# Summary of density and mean nearest-neighbour distance across crystals of two elements

This table holds density and mean nearest-neighbour distance of 13 crystals of two elements, each computed with r2SCAN using VASP.

```
crystal     structure  density (g/cm³)  mean nearest-neighbour distance (Å)
K2Te     antifluorite            2.492                                3.545
Na9Sn4           Cmcm            3.135                                3.112
MgTe         P4_2/mnm            3.588                                2.779
Al3Sn          I4/mmm            4.426                                2.973
Ba3Ge4           Cmmm            5.279                                2.922
SiSn5            P3m1            5.285                                2.719
Al3Ag2          P-3m1            5.600                                2.583
ZnO          P6_3/mmc            5.927                                1.977
Ge5Sn3             R3            5.977                                2.569
TiMn2        P6_3/mmc            7.087                                2.447
RuSn2          rutile            7.852                                2.606
Ni3B             Pnma            8.469                                2.009
Cd4Pt            Ccce            8.940                                2.746
```

Of all entries, Cd4Pt has the highest density at 8.940 g/cm³, while K2Te has the lowest at 2.492 g/cm³. As a rule, though not without exceptions, a crystal with a higher density has a smaller mean nearest-neighbour distance. Not every pair follows this. For Cd4Pt the density is 8.940 g/cm³, for ZnO it is 5.927 g/cm³, yet the mean nearest-neighbour distance of Cd4Pt, at 2.746 Å, is larger than the 1.977 Å of ZnO.